The following table reports the density of states near the Fermi level, mean nearest-neighbour distance and surface energy of 13 films with (010) faces. All values were computed at the PBE level with the unnamed plane-wave code.

| crystal | crystal structure | film | DOS within 0.2 eV of the Fermi level (states/eV per atom) | mean nearest-neighbour distance (Å) | surface energy (J/m²) |
|---|---|---|---|---|---|
| InSn(010) | Cmme | 4.6 Å | 0.762 | 3.1636 | 0.384 |
| CrSb2(010) | Pnnm | 13.8 Å | 0.590 | 2.7305 | 0.780 |
| TiSi(010) | Cmmm | 16.8 Å | 0.668 | 2.6410 | 1.157 |
| WSiGe(010) | Pmmn | 4.0 Å | 1.129 | 2.5844 | 1.798 |
| Nb2AsP(010) | Imm2 | 5.1 Å | 0.934 | 2.5185 | 2.473 |
| TiAl2CoPt2(010) | Amm2 | 5.8 Å | 0.746 | 2.4947 | 1.772 |
| Pt2SiGe(010) | Pmc2_1 | 18.2 Å | 0.385 | 2.4293 | 1.585 |
| Si3Ge4SnPbC(010) | Cm | 5.8 Å | 0.422 | 2.2965 | 0.567 |
| Zr2NbMoC4(010) | C2/m | 4.8 Å | 0.506 | 2.1620 | 2.939 |
| Ta3CN2(010) | Amm2 | 18.4 Å | 0.349 | 2.0766 | 3.044 |
| ZrTi7N4(010) | Amm2 | 7.0 Å | 0.880 | 2.0448 | 2.244 |
| Nb2V2CN3(010) | Cm | 4.6 Å | 0.627 | 2.0036 | 2.384 |
| Ni3RuN(010) | C2/m | 11.8 Å | 1.004 | 1.8765 | 2.244 |

The highest density of states near the Fermi level in the table is that of WSiGe(010), at 1.129 states/eV per atom, whereas Ta3CN2(010), at 0.349 states/eV per atom, has the lowest. In the present data, the density of states near the Fermi level gives no reliable indication of the mean nearest-neighbour distance. Averaged over the 4 crystals that contain carbon, the density of states near the Fermi level is 0.476 states/eV per atom, and over the others 0.789 states/eV per atom.